Calculations with PBE+D3(BJ) in SIESTA 5.4.2 give the formation energy, minimum direct gap and effective electron mass of 12 crystals that contain sulfur, collected in the table. Unlike the other columns, the mean atomic mass comes directly from the formula, not from the calculations.

| crystal | structure | formation energy (eV/atom) | mean atomic mass (u) | minimum direct gap (eV) | electron mass (mₑ) |
|---|---|---|---|---|---|
| ZnHgS2 | P3m1 | -0.58 | 82.5 | 0.595 | 0.085 |
| SnSeS | Cm | -0.47 | 76.6 | 0.686 | 0.310 |
| GaInSeS | R3m | -0.57 | 73.9 | 0.593 | 0.118 |
| Sn3Se2S4 | Cm | -0.49 | 71.4 | 1.092 | 0.339 |
| Ga2SeS | R3m | -0.67 | 62.6 | 1.093 | 0.144 |
| GaInS2 | P-6m2 | -0.68 | 62.2 | 1.087 | 0.160 |
| Zn4SeS3 | P3m1 | -0.86 | 54.6 | 1.854 | 0.168 |
| NaAgGeS3 | P2_1 | -0.60 | 49.9 | 1.428 | 0.293 |
| LiAgGeS3 | P2_1 | -0.65 | 47.3 | 1.660 | 0.333 |
| Al4Se3S | P3m1 | -0.75 | 47.1 | 2.238 | 0.496 |
| MgCdS10 | C2/m | -0.23 | 38.1 | 0.735 | 0.679 |
| Mg4CdS5 | R3m | -1.35 | 37.0 | 2.436 | 0.238 |

Among these crystals, the formation energy of MgCdS10 is highest, at -0.23 eV/atom. That of Mg4CdS5 is lowest, at -1.35 eV/atom. In most cases, the minimum direct gap is smaller where the formation energy is higher. The trend does not hold for NaAgGeS3 and GaInS2. Although the formation energy of NaAgGeS3 is higher (-0.60 eV/atom versus -0.68 eV/atom), its minimum direct gap, 1.428 eV, is larger than that of GaInS2, 1.087 eV.